**Maximum atomic spin moment and maximum gap near the Fermi level of bismuth-doped crystals, calculated values**

The following table gives the maximum atomic spin moment and maximum gap near the Fermi level for 11 bismuth-doped crystals. These values come from HSE06@PBE calculations carried out in GPAW. The calculations start from structures previously relaxed with r2SCAN.

<table>
<tr><th>crystal</th><th>crystal structure</th><th>defect</th><th>max. spin moment of an atom (μB)</th><th>max. gap near the Fermi level (eV)</th></tr>
<tr><td>Si2GeO6</td><td>C2</td><td>Bi-doped, cell of 36 atoms</td><td>0.2</td><td>3.877</td></tr>
<tr><td>Si5GeN8</td><td>I-4</td><td>Bi-doped, cell of 56 atoms</td><td>0.1</td><td>2.165</td></tr>
<tr><td>SrSnB2O6</td><td>R-3</td><td>Bi-doped, cell of 40 atoms</td><td>0.2</td><td>3.158</td></tr>
<tr><td>Ca2Br3Cl</td><td>Pm</td><td>Bi-doped, cell of 24 atoms</td><td>0.3</td><td>2.458</td></tr>
<tr><td>Rb2SnCl6</td><td>Fm-3m</td><td>Bi-doped, cell of 36 atoms</td><td>0.1</td><td>2.357</td></tr>
<tr><td>Mg2SiGeN4</td><td>P2_1</td><td>Bi-doped, cell of 32 atoms</td><td>0.2</td><td>1.346</td></tr>
<tr><td>Al2CdSe4</td><td>I-4</td><td>Bi-doped, cell of 35 atoms</td><td>0.2</td><td>1.714</td></tr>
<tr><td>SnSiO4</td><td>P2_1</td><td>Bi-doped, cell of 24 atoms</td><td>0.1</td><td>2.120</td></tr>
<tr><td>BaZr2SnO6</td><td>Pmm2</td><td>Bi-doped, cell of 40 atoms</td><td>0.3</td><td>2.430</td></tr>
<tr><td>AlGaTeS2</td><td>Imm2</td><td>Bi-doped, cell of 30 atoms</td><td>0.3</td><td>1.268</td></tr>
<tr><td>ZnAlGaS4</td><td>I-4</td><td>Bi-doped, cell of 35 atoms</td><td>0.2</td><td>2.005</td></tr>
</table>

The largest maximum gap near the Fermi level in the set belongs to Bi-doped Si2GeO6, at 3.877 eV, while Bi-doped AlGaTeS2 has the smallest maximum gap near the Fermi level, at 1.268 eV. The maximum atomic spin moment and the maximum gap near the Fermi level show no clear relation in this set.